Density and band gap of crystals that contain tellurium

The following table covers 11 crystals that contain tellurium and gives their density and band gap as calculated with PBEsol in the unnamed code. We take the mean atomic mass from the formula. It is not a calculation result.

| crystal | structure | mean atomic mass (u) | density (g/cm³) | band gap (eV) |
|---|---|---|---|---|
| InTe | I4/mmm | 121.2 | 6.935 | 0.0 |
| TiMo2SnTe8 | C2/m | 114.9 | 6.885 | 0.0 |
| ZnPb3Te4 | P-43m | 149.7 | 6.028 | 0.0 |
| BaTiTeO2 | I4mm | 69.0 | 6.170 | 0.0 |
| ScGeBiTe4 | Cmme | 119.6 | 6.495 | 0.0 |
| Ge5SnTe6 | Pm | 104.0 | 6.358 | 0.3 |
| ZnCdHgTe3 | P1 | 126.9 | 6.587 | 0.3 |
| In2TeS | P2_1/m | 97.3 | 5.843 | 0.4 |
| ZnCd5Te6 | P31m | 116.1 | 5.836 | 0.7 |
| Zn2CdTe3 | P6_3mc | 104.3 | 5.790 | 0.8 |
| AlCdSbTe | R3m | 97.2 | 5.144 | 1.0 |

InTe has the highest density in the table, at 6.935 g/cm³, and AlCdSbTe the lowest, at 5.144 g/cm³. Crystals with a higher density mostly have a smaller band gap.

ZnCdHgTe3 and ZnPb3Te4 go the other way. ZnCdHgTe3 has the higher density, 6.587 g/cm³ against 6.028 g/cm³, and still its band gap is larger, 0.3 eV against 0.0 eV. Crystals that contain cadmium, 4 in all, average 5.839 g/cm³ in density, against 6.388 g/cm³ for the remainder.